Crystals of four elements: band gap, volume per atom and bulk modulus

In this exercise we look at 16 crystals of four elements. Their band gap, volume per atom and bulk modulus were calculated with HSE06, using the unnamed code, and are listed in the table.

| crystal | structure | band gap (eV) | volume per atom (Å³) | bulk modulus (GPa) |
|---|---|---|---|---|
| Ba2TaGaO6 | Fm-3m | 5.6 | 13.0 | 172 |
| Ca2MgHg3O6 | C2/m | 3.7 | 16.0 | 80 |
| Sc2InCu3O6 | C2/m | 3.2 | 13.1 | 143 |
| Ag2AsPN4 | I-4 | 2.7 | 11.8 | 169 |
| ZnAl2SiAs4 | I-42m | 2.0 | 22.3 | 76 |
| Ca2AlRuO6 | Fm-3m | 1.8 | 10.8 | 195 |
| BaCaLi2Bi2 | P-3m1 | 0.7 | 29.3 | 32 |
| Ti2NiPtGe2 | P-4m2 | 0.6 | 16.1 | 168 |
| SrTiNiAs2 | I-4m2 | 0.5 | 20.2 | 71 |
| In8CoCuPd2 | I4/mmm | 0.0 | 21.0 | 83 |
| Ta2WMoN4 | Amm2 | 0.0 | 10.3 | 386 |
| HfZn3AlGa2 | C2/m | 0.0 | 18.2 | 82 |
| HfZn3Al2Ga | C2/m | 0.0 | 18.3 | 83 |
| Zr3Al3NiCu2 | P-62m | 0.0 | 16.3 | 133 |
| BaIn2AuGe | I4mm | 0.0 | 26.0 | 53 |
| NiAuPdSn | P3m1 | 0.0 | 18.1 | 105 |

Of all the crystals listed, Ta2WMoN4 has the highest bulk modulus (386 GPa) and BaCaLi2Bi2 the lowest (32 GPa). On the whole, the volume per atom is smaller where the bulk modulus is higher. NiAuPdSn goes against this tendency. Its bulk modulus is higher than that of Ca2MgHg3O6 (105 GPa against 80 GPa), yet its volume per atom, 18.1 Å³, is larger than the 16.0 Å³ of Ca2MgHg3O6.